The following table gives the elastic constant C13, density and elastic constant C44 for 17 crystals of three elements. Every entry is the result of a PET-OMat-S calculation performed with UPET 0.3.1.

| crystal | structure | C13 (GPa) | density (g/cm³) | C44 (GPa) |
|---|---|---|---|---|
| InAuTe2 | P3m1 | 14 | 6.8 | 4.5 |
| SiGeSn3 | R3m | 20 | 5.0 | 24.3 |
| BaCd2Sb2 | P-3m1 | 24 | 6.0 | 11.0 |
| CoSb2O4 | P4_2/mbc | 28 | 5.4 | 20.8 |
| TiCdBi2 | R-3m | 41 | 9.1 | 13.8 |
| Zr3Ti2Ge3 | P6_3/mcm | 42 | 6.7 | 66.0 |
| MgHfHg6 | P-6m2 | 46 | 13.2 | 13.4 |
| Ni2HgPb | P-6m2 | 58 | 11.9 | 27.0 |
| Al2Co3Cu3 | R-3m | 74 | 7.4 | 36.5 |
| Mn3Co3Si2 | P-4m2 | 79 | 7.3 | 111.2 |
| Mo2SiN | P4/mmm | 87 | 7.4 | 12.6 |
| MgFe2B2 | I4/mmm | 97 | 5.2 | 98.4 |
| Sc3V3N8 | P-6 | 98 | 3.2 | 25.0 |
| Al3Cu2Rh | P4/mmm | 118 | 6.4 | 90.0 |
| HfTi4N5 | I4/m | 142 | 7.2 | 128.4 |
| Nb6PdPt | P4/mmm | 159 | 10.2 | 48.4 |
| VRuO3 | R3c | 185 | 6.3 | 105.5 |

- Of the crystals in the table, HfTi4N5 has the highest elastic constant C44, 128.4 GPa, and InAuTe2 the lowest, 4.5 GPa.
- I find that elastic constant C44 and elastic constant C13 tend to rise together: where the elastic constant C44 is higher, the elastic constant C13 is usually higher as well.
- Consider Zr3Ti2Ge3 and Mo2SiN. The elastic constant C44 is 66.0 GPa for Zr3Ti2Ge3 and 12.6 GPa for Mo2SiN, so Zr3Ti2Ge3 has the higher elastic constant C44. Its elastic constant C13, however, is lower: 42 GPa, as against 87 GPa.